Computed density, density of states near the Fermi level and mean nearest-neighbour distance of crystals of space group Amm2

This file holds density, density of states near the Fermi level and mean nearest-neighbour distance for 9 crystals of space group Amm2. The values come from PBE+D3(BJ) calculations run in GPAW 26.7.0. Mean atomic mass comes from the chemical formula, not from the calculations.

| crystal | mean atomic mass (u) | density (g/cm³) | DOS within 0.2 eV of the Fermi level (states/eV per atom) | mean nearest-neighbour distance (Å) |
|---|---|---|---|---|
| Ru2Br5Cl | 79.6 | 5.21 | 0.735 | 2.45 |
| In2W2PC | 106.7 | 10.71 | 0.536 | 2.42 |
| CdNiO4 | 39.2 | 6.08 | 0.490 | 1.96 |
| In2W2GeP | 116.8 | 10.27 | 0.486 | 2.59 |
| BaZrTe6 | 124.3 | 6.83 | 0.390 | 3.08 |
| SrZrTe6 | 118.1 | 6.76 | 0.385 | 3.06 |
| LaYTe6 | 124.2 | 6.90 | 0.253 | 3.12 |
| LaLuTe6 | 134.9 | 7.57 | 0.248 | 3.10 |
| AgSbPCl | 74.0 | 5.78 | 0.195 | 2.62 |

The highest density of states near the Fermi level belongs to Ru2Br5Cl (0.735 states/eV per atom). The lowest density of states near the Fermi level belongs to AgSbPCl (0.195 states/eV per atom). As a rule of thumb, a higher density of states near the Fermi level comes with a smaller mean nearest-neighbour distance in this table. Some crystals do not follow it. Ru2Br5Cl is an exception. Its density of states near the Fermi level is higher than that of CdNiO4 (0.735 states/eV per atom against 0.490 states/eV per atom). Yet its mean nearest-neighbour distance is larger: 2.45 Å against 1.96 Å. Compare CdNiO4 (density of states near the Fermi level 0.490 states/eV per atom, mean nearest-neighbour distance 1.96 Å) with In2W2GeP (density of states near the Fermi level 0.486 states/eV per atom, mean nearest-neighbour distance 2.59 Å). The density of states near the Fermi level is close, the mean nearest-neighbour distance is clearly different. For the 4 crystals that contain tellurium, the density of states near the Fermi level averages 0.319 states/eV per atom. For the remaining crystals it averages 0.488 states/eV per atom.